For 10 indium vacancies, the defect formation energy and maximum shift of a host atom were obtained from SevenNet-l3i5+D3(BJ) calculations in SevenNet and are collected in the following table.

| crystal | crystal structure | defect | defect formation energy (eV) | max. shift of a host atom (Å) |
|---|---|---|---|---|
| In2SeS | Cm | In vacancy (site 1 of 6), cell of 35 atoms | 2.2 | 1.50 |
| Ga4In2SbAs5 | P3m1 | In vacancy (next to 4 As), cell of 35 atoms | 1.5 | 0.48 |
| AlInAsP | Pmm2 | In vacancy, cell of 31 atoms | 2.5 | 0.45 |
| GaInSbAs | R3m | In vacancy, cell of 27 atoms | 1.6 | 0.40 |
| In3As2P | P3m1 | In vacancy (next to 1 As and 3 P), cell of 23 atoms | 2.5 | 0.38 |
| AlIn5N6 | P3m1 | In vacancy (site 2 of 5), cell of 35 atoms | 6.8 | 0.24 |
| AlGaInN3 | P3m1 | In vacancy (site 2 of 2), cell of 35 atoms | 5.5 | 0.20 |
| AlInCu2O4 | P-3m1 | In vacancy, cell of 31 atoms | 5.3 | 0.18 |
| AlInO3 | R3c | In vacancy, cell of 39 atoms | 7.8 | 0.14 |
| AlIn2N3 | P3m1 | In vacancy (site 2 of 4), cell of 35 atoms | 6.9 | 0.12 |

- Crystals with a larger maximum shift of a host atom tend to have a lower defect formation energy.
- An exception is found for the In vacancy in AlIn5N6 and the In vacancy in AlInCu2O4. The maximum shift of a host atom of the In vacancy in AlIn5N6 is larger (0.24 Å against 0.18 Å), yet its defect formation energy is higher (6.8 eV against 5.3 eV).
- The smallest maximum shift of a host atom is obtained for the In vacancy in AlIn2N3, with 0.12 Å, and the largest for the In vacancy in In2SeS, with 1.50 Å.

Neutral defects are assumed throughout, and the pure elements serve as the reservoir with which atoms are exchanged.